Consider the following 9 films that contain sulfur. Their surface energy and mean nearest-neighbour distance were calculated using LAMMPS 22 Jul 2025 at the Stillinger-Weber level, and the results are given in the table.

| crystal | crystal structure | film | surface energy (J/m²) | mean nearest-neighbour distance (Å) |
|---|---|---|---|---|
| Cd5Te4S(11-20) | R3m | 9.0 Å | 0.6 | 2.7161 |
| Zn4CdSe4S(100) | Imm2 | 8.2 Å | 0.9 | 2.4346 |
| Cd3Se2S(010) | Imm2 | 6.4 Å | 0.8 | 2.5621 |
| Cd5SeS4(11-20) | R3m | 8.3 Å | 0.9 | 2.5341 |
| Zn6Se5S(010) | Cm | 18.1 Å | 1.0 | 2.4140 |
| ZnS(11-20) | P6_3mc | 9.6 Å | 1.2 | 2.3391 |
| CdS(110) | zinc blende | 14.4 Å | 0.9 | 2.5265 |
| Zn4CdS5(100) | I-4m2 | 7.8 Å | 1.1 | 2.3571 |
| Cd2HgSeS2(010) | Cm | 8.3 Å | 0.8 | 2.5449 |

Of all the crystals listed, ZnS(11-20) has the highest surface energy (1.2 J/m²) and Cd5Te4S(11-20) the lowest (0.6 J/m²). Crystals with a larger mean nearest-neighbour distance tend, on the whole, to have a lower surface energy. Of the crystals listed, 4 contain zinc. Their mean surface energy is 1.1 J/m², against 0.8 J/m² for the others.